This data set lists the density of states near the Fermi level and net spin moment per atom of 11 crystals of space group Pm-3m that contain nitrogen, all calculated with r2SCAN in VASP.

| crystal | DOS within 0.2 eV of the Fermi level (states/eV per atom) | net moment per atom (μB) |
|---|---|---|
| TiCr3N4 | 0.186 | 1.1 |
| HfCr3N4 | 0.202 | 1.1 |
| Hf3CrN4 | 0.257 | 0.4 |
| Co3PbN | 0.296 | 0.8 |
| Gd3InN | 0.312 | 4.4 |
| Ti3CrN4 | 0.392 | 0.3 |
| Mn3PdN | 0.629 | 2.3 |
| Fe3RhN | 0.660 | 1.9 |
| V3CdN | 0.700 | 0.8 |
| Co4N | 0.971 | 1.3 |
| Ni4N | 1.382 | 0.4 |

Gd3InN has the largest net spin moment per atom in this set, 4.4 μB, while Ti3CrN4 has the smallest, 0.3 μB. Knowing the net spin moment per atom of a crystal in this set does not tell you much about its density of states near the Fermi level.